Crystals that contain lead and their calculated static permittivity, band gap, refractive index and mean nearest-neighbour distance

For 12 crystals that contain lead, the static permittivity, band gap, refractive index and mean nearest-neighbour distance given below were obtained from PBEsol calculations performed with Quantum ESPRESSO.

| crystal | static relative permittivity | band gap (eV) | long-wavelength refractive index | mean nearest-neighbour distance (Å) |
|---|---|---|---|---|
| ZnPbS2 (P-4m2) | 13 | 0.583 | 2.8 | 2.471 |
| Ba2PbO4 (Pbam) | 18 | 1.219 | 2.2 | 2.332 |
| Sr3PbS4 (Pm-3m) | 54 | 1.338 | 2.8 | 2.974 |
| Sr2PbO4 (Pbam) | 14 | 1.509 | 2.2 | 2.280 |
| PbTiO3 (P4mm) | 82 | 1.695 | 2.6 | 1.991 |
| Mg4SiPbO8 (F-43m) | 12 | 1.736 | 2.0 | 1.896 |
| PbBiClO2 (Cmcm) | 27 | 1.903 | 2.4 | 2.476 |
| CsPbF3 (R3c) | 16 | 3.313 | 1.7 | 2.486 |
| CdPb3F8 (Pm-3m) | 20 | 4.106 | 1.8 | 2.424 |
| PbF2 (P4_12_12) | 19 | 4.122 | 1.8 | 2.324 |
| SrPbF4 (P4/mmm) | 17 | 4.151 | 1.7 | 2.509 |
| PbF2 (Pnma) | 38 | 4.213 | 1.9 | 2.423 |

For most of the crystals, a larger band gap goes together with a lower refractive index. Not all crystals follow this pattern. The band gap is larger for PbF2 (Pnma) (4.213 eV) than for CsPbF3 (3.313 eV), whereas the refractive index of PbF2 (Pnma) (1.9) is higher than that of CsPbF3 (1.7). Another departure concerns PbTiO3, whose band gap of 1.695 eV exceeds the 1.219 eV of Ba2PbO4, while its refractive index of 2.6 is higher than the 2.2 obtained for Ba2PbO4. The 5 crystals that contain fluorine have a mean refractive index of 1.8, compared with 2.4 for the remainder.

Compared with measured band gaps, those obtained with PBEsol are generally too small.